## Crystals with the half-Heusler structure: density of states near the Fermi level and lattice parameter a

Below are 8 crystals with the half-Heusler structure. For each one, the table shows the density of states near the Fermi level and lattice parameter a that come out of our PBEsol calculations in SIESTA.

\begin{tabular}{lrr}
\hline
crystal & DOS within 0.2 eV of the Fermi level (states/eV per atom) & a (Å) \\
\hline
CdAgSb & 0.3 & 6.58 \\
LiMgSn & 0.4 & 6.41 \\
MgNiSb & 0.5 & 6.04 \\
TaNiSi & 0.7 & 5.61 \\
AlCoCu & 0.9 & 5.48 \\
NbNiSi & 0.9 & 5.62 \\
TiNiSb & 1.2 & 5.89 \\
VNiSi & 1.3 & 5.43 \\
\hline
\end{tabular}

CdAgSb has the largest lattice parameter a in the table, 6.58 Å, and VNiSi has the smallest, 5.43 Å. If we compare any two crystals, the one with the larger lattice parameter a most often has the lower density of states near the Fermi level.

One exception shows up with TiNiSb and TaNiSi: TiNiSb has the larger lattice parameter a (5.89 Å against 5.61 Å), and still its density of states near the Fermi level is higher, 1.2 states/eV per atom against 0.7 states/eV per atom. Averaging the lattice parameter a over the 3 crystals that contain silicon gives 5.55 Å. Over the remaining crystals it gives 6.08 Å.